The table lists the electron affinity and ionisation energy of 16 films that contain indium, calculated with PBE+D3 in CP2K. The crystal structures had been relaxed with PBE before these calculations.

| crystal | crystal structure | film | electron affinity (eV) | ionisation energy (eV) |
|---|---|---|---|---|
| In2S3(10-11) | R-3c | 8.2 Å | 5.30 | 6.70 |
| AlInO3(11-20) | R3c | 5.2 Å | 5.00 | 6.50 |
| InHO2(100) | Pmn2_1 | 10.0 Å | 4.98 | 6.49 |
| ZnIn2Se4(101) | I-42m | 15.7 Å | 4.91 | 5.76 |
| InN(11-20) | wurtzite | 7.2 Å | 4.84 | 5.38 |
| In2PN(11-20) | P3m1 | 7.8 Å | 4.69 | 5.36 |
| InAlSb2(11-20) | R3m | 6.8 Å | 4.56 | 4.74 |
| InCuO2(11-20) | R-3m | 8.4 Å | 4.49 | 4.56 |
| GaInS3(010) | Cm | 7.7 Å | 4.43 | 6.31 |
| AlGaInN3(11-20) | P3m1 | 8.2 Å | 4.36 | 5.24 |
| GaInAsP(010) | Cm | 10.3 Å | 4.09 | 5.16 |
| GaInSbP(11-20) | R3m | 8.6 Å | 3.96 | 4.82 |
| In3Sb2P(11-20) | P3m1 | 9.1 Å | 3.92 | 4.72 |
| Ga2In2AsP3(11-20) | R3m | 8.2 Å | 3.92 | 5.24 |
| GaInSb2(11-20) | R3m | 4.5 Å | 3.86 | 4.89 |
| GaInAs2(11-20) | R3m | 4.2 Å | 3.69 | 5.22 |

Crystals with a higher ionisation energy mostly had a larger electron affinity as well. GaInAs2(11-20) and InCuO2(11-20) did not follow this tendency. GaInAs2(11-20) had the higher ionisation energy of the two (5.22 eV against 4.56 eV), but its electron affinity of 3.69 eV was smaller than the 4.49 eV of InCuO2(11-20). Ga2In2AsP3(11-20) also departed from the tendency when compared with InAlSb2(11-20). Its ionisation energy was higher (5.24 eV against 4.74 eV), but its electron affinity was smaller (3.92 eV against 4.56 eV). Averaged over the 4 crystals that contain antimony, the ionisation energy was 4.79 eV. For the remaining crystals the mean was 5.66 eV. Of all entries, the ionisation energy of In2S3(10-11) was highest (6.70 eV), and that of InCuO2(11-20) was lowest (4.56 eV).